### Crystals that contain oxygen: band gaps

For 12 crystals that contain oxygen, we calculated the band gaps with PBEsol in PySCF, and the results are listed in the table. The structures used here had already been relaxed with another method, r2SCAN. The mean atomic mass follows from the formula of each crystal and was not calculated.

| crystal | structure | band gap (eV) | mean atomic mass (u) |
|---|---|---|---|
| Ba2HfTiO6 | Fm-3m | 2.33 | 59.70 |
| SiO2 | P4_12_12 | 6.30 | 20.03 |
| MgO | rock salt | 4.57 | 20.15 |
| Cu2O | Pn-3m | 0.41 | 47.70 |
| GeO2 | P4_12_12 | 3.41 | 34.88 |
| CaTiPb2O6 | P4mm | 0.57 | 59.83 |
| Si2GeSnO8 | Cmmm | 2.41 | 31.29 |
| TaAgO3 | cubic perovskite | 1.57 | 67.36 |
| CaO | rock salt | 3.48 | 28.04 |
| LiLa2FeO6 | R-3 | 0.71 | 43.66 |
| Si2SnPbO8 | Cmmm | 0.88 | 42.51 |
| Li2MoGeO6 | R-3 | 2.33 | 27.85 |

Compare mean atomic mass and band gap and you find that the higher the mean atomic mass, the smaller the band gap, in most but not all cases. A counterexample is TaAgO3, which has a higher mean atomic mass than Cu2O (67.36 u against 47.70 u) and still a band gap that is larger (1.57 eV against 0.41 eV). The band gap runs from 0.41 eV for Cu2O up to 6.30 eV for SiO2.